For 13 crystals of space group Pmm2, we calculated formation energy, Debye temperature and mean nearest-neighbour distance with PBEsol as implemented in VASP, and the results are collected below.

```
crystal	formation energy (eV/atom)	elastic Debye temperature (K)	mean nearest-neighbour distance (Å)
Si3PbC4	0.260	699	1.93
Si11Ge	0.006	585	2.36
ZnAg6Sn	-0.029	216	2.84
Al2GaBAs4	-0.159	397	2.34
TaNbC2	-0.229	505	2.25
Al2SbP	-0.285	365	2.46
Al2Ga2SbAs3	-0.288	326	2.48
InCuSeS	-0.453	251	2.37
AlGaPN	-0.524	545	2.06
Mg4Te3Se	-0.910	195	2.68
TaNb2VN4	-1.345	753	2.16
ZrHfTi2N4	-1.845	655	2.17
NaZn2TlF6	-2.266	303	2.15
```

At one end of the Debye temperature range we find TaNb2VN4 with 753 K, and at the other end Mg4Te3Se with 195 K. If you compare crystals two at a time, the one with the higher Debye temperature mostly has the smaller mean nearest-neighbour distance.

Look at Si11Ge and NaZn2TlF6 to see that the rule is not strict: Si11Ge has a higher Debye temperature (585 K against 303 K), but a larger mean nearest-neighbour distance (2.36 Å against 2.15 Å). If we split the table, the 3 crystals that contain nitrogen average 651 K in Debye temperature, the remaining ones 384 K.